## Volume per atom, longitudinal speed of sound and Poisson's ratio of crystals of space group Pmmm that contain silicon

The table lists volume per atom, longitudinal speed of sound and Poisson's ratio for 12 crystals of space group Pmmm that contain silicon, calculated with PET-OMat-S in UPET.

```
crystal     volume per atom (Å³)  longitudinal speed of sound (km/s)  Poisson's ratio
HfSi2GeO8                   9.76                               7.960            0.265
Ti8Si7Ge                   14.90                               6.525            0.310
TiNbSi2                    15.38                               6.617            0.311
TiVSi2                     13.81                               6.997            0.317
HfNbSi2                    16.78                               5.220            0.318
NbV3Si4                    13.76                               6.880            0.325
ZrNbSi2                    17.07                               5.976            0.325
Ti2V2PdSi3                 13.90                               6.413            0.326
Ti2ZnSi                    14.97                               5.917            0.339
Hf2TiNbSi4                 16.56                               5.042            0.343
ZrTiSiGe                   17.20                               5.113            0.382
TiIrSi2                    13.87                               4.989            0.410
```

The Poisson's ratio ranges from 0.265 for HfSi2GeO8 up to 0.410 for TiIrSi2. Crystals with a higher Poisson's ratio mostly have a lower longitudinal speed of sound. An exception appears with Ti2V2PdSi3 (Poisson's ratio 0.326, longitudinal speed of sound 6.413 km/s) and HfNbSi2 (Poisson's ratio 0.318, longitudinal speed of sound 5.220 km/s): the crystal with the higher Poisson's ratio, Ti2V2PdSi3, has the higher longitudinal speed of sound. Replacing one element by its heavier group neighbours, as in TiNbSi2 0.311, ZrNbSi2 0.325, HfNbSi2 0.318, moves the Poisson's ratio in both directions. For the 8 crystals that contain titanium, the mean Poisson's ratio is 0.342. For all other crystals it is 0.308.